### Density of states near the Fermi level and maximum shift of a host atom for a set of point defects in crystals that contain sulfur

In this example we computed the density of states near the Fermi level and maximum shift of a host atom of 12 point defects in crystals that contain sulfur. Every calculation used PBE+D3(BJ) and was run in the unnamed code.

```
crystal	crystal structure	defect	DOS within 0.4 eV of the Fermi level (states/eV per atom)	max. shift of a host atom (Å)
NbWS4	P-6m2	W vacancy, cell of 23 atoms	0.7	0.08
VWSe2S2	P3m1	W vacancy, cell of 23 atoms	0.6	0.11
VSeS	P-6m2	S vacancy (site 1 of 2), cell of 35 atoms	0.5	1.21
Pd2Te2SeS	P3m1	Pd vacancy (next to 6 Te), cell of 35 atoms	0.5	0.35
LiTi3S6	P-3m1	Ti-on-Li antisite, cell of 40 atoms	0.5	0.08
NbW3Se6S2	Cm	W vacancy (site 1 of 3), cell of 23 atoms	0.5	0.40
TaPt3Se6S2	Pm	Pt vacancy (next to 2 S and 4 Se), cell of 35 atoms	0.3	0.19
PtTeS	P-3m1	Pt vacancy (next to 6 Te), cell of 23 atoms	0.3	0.53
ZrMoS4	P-6m2	S-on-Mo antisite, cell of 54 atoms	0.3	0.20
PtSeS	P3m1	S vacancy (site 4 of 4), cell of 35 atoms	0.3	0.12
Pt3Se4S2	P-3m1	Se vacancy (site 2 of 2), cell of 35 atoms	0.3	0.07
ZrHf2Nb2S10	Cm	Hf-on-Nb antisite (site 1 of 2), cell of 30 atoms	0.3	0.08
```

We also compared the maximum shift of a host atom with the density of states near the Fermi level, but in this table the two showed no clear relation. The largest maximum shift of a host atom in the table belonged to the S vacancy in VSeS, with 1.21 Å, and the smallest to the Se vacancy in Pt3Se4S2, with 0.07 Å.